**Substitution energy and maximum gap near the Fermi level for point defects in crystals that contain scandium: calculated values**

We computed substitution energy and maximum gap near the Fermi level with PBE in VASP 6.6.1 for 10 point defects in crystals that contain scandium, and the table gives the results.

```json
[
  {"crystal": "Sc2GaN3", "crystal structure": "P-3m1", "defect": "In-doped, cell of 24 atoms", "substitution energy (eV)": 4.723, "max. gap near the Fermi level (eV)": 1.14},
  {"crystal": "ScAl3N4", "crystal structure": "Pmm2", "defect": "Sn-doped, cell of 32 atoms", "substitution energy (eV)": 4.511, "max. gap near the Fermi level (eV)": 2.48},
  {"crystal": "ScAlN2", "crystal structure": "C2/m", "defect": "Ge-doped, cell of 24 atoms", "substitution energy (eV)": 3.847, "max. gap near the Fermi level (eV)": 0.89},
  {"crystal": "Sc4In3N7", "crystal structure": "C2/m", "defect": "C-doped, cell of 28 atoms", "substitution energy (eV)": 3.428, "max. gap near the Fermi level (eV)": 1.23},
  {"crystal": "LaSc2AlO6", "crystal structure": "R3", "defect": "Ga-doped, cell of 40 atoms", "substitution energy (eV)": 2.733, "max. gap near the Fermi level (eV)": 4.06},
  {"crystal": "Sc2AlGaO6", "crystal structure": "R3", "defect": "Ge-doped, cell of 40 atoms", "substitution energy (eV)": 2.330, "max. gap near the Fermi level (eV)": 2.91},
  {"crystal": "Sc3In2N5", "crystal structure": "C2/m", "defect": "Co-doped, cell of 30 atoms", "substitution energy (eV)": 0.890, "max. gap near the Fermi level (eV)": 0.93},
  {"crystal": "Sc3AlN4", "crystal structure": "I4/mmm", "defect": "Ti-doped, cell of 32 atoms", "substitution energy (eV)": 0.444, "max. gap near the Fermi level (eV)": 0.26},
  {"crystal": "ScGe2SbSe5", "crystal structure": "–", "defect": "Sn-doped, sheet, cell of 36 atoms", "substitution energy (eV)": -0.151, "max. gap near the Fermi level (eV)": 0.79},
  {"crystal": "ScIn3O6", "crystal structure": "R3", "defect": "La-doped, cell of 30 atoms", "substitution energy (eV)": -4.264, "max. gap near the Fermi level (eV)": 1.94}
]
```

The maximum gap near the Fermi level runs from 0.26 eV for Ti-doped Sc3AlN4 up to 4.06 eV for Ga-doped LaSc2AlO6. Sorting the table by substitution energy does not bring the maximum gap near the Fermi level into any clear order. Among the crystals that contain oxygen, 3 in number, the mean maximum gap near the Fermi level is 2.97 eV. For the other crystals it is 1.10 eV.